### Table of volume per atom and density for crystals of two elements

16 crystals of two elements were calculated with vdW-DF in VASP 6.6.1. The table gives their volume per atom and density. The mean atomic mass is not a calculated result. It follows from the formula.

| crystal | volume per atom (Å³) | mean atomic mass (u) | density (g/cm³) |
|---|---|---|---|
| CaCl2 (rutile) | 29.9 | 36.99 | 2.05 |
| SiC (zinc blende) | 10.7 | 20.05 | 3.11 |
| BN (zinc blende) | 6.1 | 12.41 | 3.40 |
| Al2O3 (R-3c) | 8.9 | 20.39 | 3.80 |
| GaP (wurtzite) | 21.7 | 50.35 | 3.85 |
| SnS2 (CdI2 type) | 25.6 | 60.94 | 3.96 |
| TiO2 (P4_2/mnm) | 10.9 | 26.62 | 4.04 |
| TiC (WC type) | 11.2 | 29.94 | 4.46 |
| FeI2 (CdI2 type) | 34.8 | 103.21 | 4.92 |
| SnSe2 (CdI2 type) | 29.5 | 92.22 | 5.19 |
| TaF3 (ReO3 type) | 18.1 | 59.49 | 5.45 |
| LaTe (rock salt) | 35.8 | 133.25 | 6.18 |
| HgTe (zinc blende) | 39.2 | 164.09 | 6.94 |
| Au2Pb (cubic Laves) | 23.8 | 200.38 | 14.01 |
| NbIr (P4/mmm) | 16.6 | 142.56 | 14.29 |
| TaN (NiAs type) | 11.2 | 97.48 | 14.40 |

Of all entries, TaN reaches the highest density (14.40 g/cm³), while CaCl2 has the lowest (2.05 g/cm³). Crystals with a higher mean atomic mass mostly have a higher density as well.

CaCl2 and Al2O3 go against this: CaCl2 has the higher mean atomic mass (36.99 u against 20.39 u), yet its density is lower, 2.05 g/cm³ against 3.80 g/cm³. Although the atoms of CaCl2 are heavier on average than those of Al2O3, CaCl2 is less dense. The volume per atom is 29.9 Å³ against 8.9 Å³, and since density is mean atomic mass divided by volume per atom, this explains the difference.